The table lists band gap and effective hole mass for 7 crystals of two elements, calculated with revPBE in FLEUR MaX-R8.1. Structural relaxation preceded these calculations and was done with PBE. Mean atomic masses are taken from the formulas, not from the calculations.

```
crystal,structure,band gap (eV),mean atomic mass (u),hole mass (mₑ)
TiO2,fluorite,1.2,26.6,0.6
GaN,wurtzite,1.8,41.9,0.4
TlI,zinc blende,2.8,165.6,1.3
CdF2,fluorite,3.1,50.1,2.8
TlBr,zinc blende,3.1,142.1,1.5
TlCl,zinc blende,3.4,119.9,1.8
MgF2,fluorite,6.4,20.8,2.1
```

Crystals with a larger effective hole mass mostly have a larger band gap. An exception: the effective hole mass of CdF2 is larger than that of TlCl (2.8 mₑ against 1.8 mₑ), whereas its band gap is smaller (3.1 eV against 3.4 eV). Of the crystals listed, CdF2 has the largest effective hole mass (2.8 mₑ) and GaN the smallest effective hole mass (0.4 mₑ). The series TlCl 1.8 mₑ, TlBr 1.5 mₑ, TlI 1.3 mₑ varies one element down a group, and the effective hole mass goes down with every step.

As is usual for revPBE, the calculated band gaps tend to fall below measured values.